None of the numbers in this table were measured. They are the Young's modulus, density and mean nearest-neighbour distance of 9 crystals of space group Pm-3m, computed with PBE in GPAW. The mean atomic mass in the table is not a result of the calculations. It follows directly from the chemical formula.

```
crystal,Young's modulus (GPa),density (g/cm³),mean nearest-neighbour distance (Å),mean atomic mass (u)
BaSr3S4,73.78,3.73,3.0860,66
Sc3GaGe,90.61,3.65,2.7151,55
Al4As3P,92.21,4.16,2.6269,45
Sc3AlGe,94.55,3.08,2.7159,47
Sc3AlSi,99.74,2.57,2.6915,38
Sc3AlC,198.97,3.16,2.4396,35
Si3GeC4,374.61,4.74,2.0774,26
ScAl3N4,438.83,4.02,2.1092,23
Hf4C3N,460.58,12.78,2.3154,96
```

As a rule of thumb, the mean nearest-neighbour distance runs against the Young's modulus here. A crystal whose Young's modulus is higher mostly has a mean nearest-neighbour distance that is smaller. Compare Hf4C3N and Si3GeC4: the Young's modulus is higher for Hf4C3N (460.58 GPa, against 374.61 GPa), while the mean nearest-neighbour distance is larger (2.3154 Å, against 2.0774 Å).